# Calculated formation energy and mean nearest-neighbour distance of crystals that contain niobium

The table lists the formation energy and mean nearest-neighbour distance of 10 crystals that contain niobium, calculated with optB88-vdW in SIESTA. Mean atomic masses are obtained from the chemical formula, not from the calculations.

<table>
<tr><th>crystal</th><th>structure</th><th>mean atomic mass (u)</th><th>formation energy (eV/atom)</th><th>mean nearest-neighbour distance (Å)</th></tr>
<tr><td>Ta3Nb4W</td><td>Pmmm</td><td>137.29</td><td>−0.0077</td><td>2.8315</td></tr>
<tr><td>TaNb2Al2W3</td><td>C2</td><td>121.53</td><td>−0.0978</td><td>2.6213</td></tr>
<tr><td>Hf2TiNbSe8</td><td>Cmm2</td><td>94.13</td><td>−1.0654</td><td>2.5604</td></tr>
<tr><td>TaNbMoP3</td><td>Amm2</td><td>77.12</td><td>−0.8384</td><td>2.5216</td></tr>
<tr><td>Sr2LaNbO6</td><td>Fm-3m</td><td>50.30</td><td>−3.2689</td><td>2.2413</td></tr>
<tr><td>Nb2N</td><td>P-31m</td><td>66.61</td><td>−1.1697</td><td>2.1694</td></tr>
<tr><td>YNbO4</td><td>P-4m2</td><td>40.97</td><td>−3.3222</td><td>2.1072</td></tr>
<tr><td>NbAlO4</td><td>P-4m2</td><td>30.65</td><td>−2.9807</td><td>1.9213</td></tr>
<tr><td>TaNbO5</td><td>I4mm</td><td>50.55</td><td>−2.8318</td><td>1.9185</td></tr>
<tr><td>NbMoO5</td><td>I4mm</td><td>38.41</td><td>−2.3566</td><td>1.8823</td></tr>
</table>

Crystals with a higher mean atomic mass mostly have a higher formation energy as well. Sr2LaNbO6 does not follow this tendency: its mean atomic mass is higher than that of NbMoO5 (50.30 u compared with 38.41 u), yet its formation energy is lower (−3.2689 eV/atom compared with −2.3566 eV/atom). The same holds for YNbO4 relative to NbAlO4: the mean atomic mass is higher for YNbO4 (40.97 u vs. 30.65 u), whereas the formation energy is lower (−3.3222 eV/atom vs. −2.9807 eV/atom). Crystals that contain oxygen, 5 in this table, reach a mean formation energy of −2.9520 eV/atom. The remaining crystals have a mean of −0.6358 eV/atom. The highest formation energy belongs to Ta3Nb4W (−0.0077 eV/atom). The lowest belongs to YNbO4 (−3.3222 eV/atom).